## Crystals of space group Pa-3, lattice parameter a, Poisson's ratio and Debye temperature from calculation

For 7 crystals of space group Pa-3, the lattice parameter a, Poisson's ratio and Debye temperature given below were calculated with rVV10 using the unnamed code.

\begin{tabular}{lrrr}
\hline
crystal & a (Å) & Poisson's ratio & elastic Debye temperature (K) \\
\hline
PdTe2 & 6.770 & 0.36 & 193.08 \\
MoSe2 & 6.361 & 0.29 & 323.98 \\
ZrTe2 & 7.212 & 0.34 & 202.42 \\
MoTe2 & 6.840 & 0.28 & 258.44 \\
VTe2 & 6.816 & 0.23 & 274.90 \\
PdSe2 & 6.336 & 0.40 & 191.00 \\
WTe2 & 6.770 & 0.30 & 242.08 \\
\hline
\end{tabular}

Poisson's ratio and Debye temperature tend to move in opposite directions, a higher Poisson's ratio mostly going with a lower Debye temperature. Although the Poisson's ratio of MoSe2 is higher than that of MoTe2 (0.29 against 0.28), its Debye temperature is higher (323.98 K against 258.44 K). VTe2 has the lowest Poisson's ratio (0.23), and PdSe2 the highest (0.40).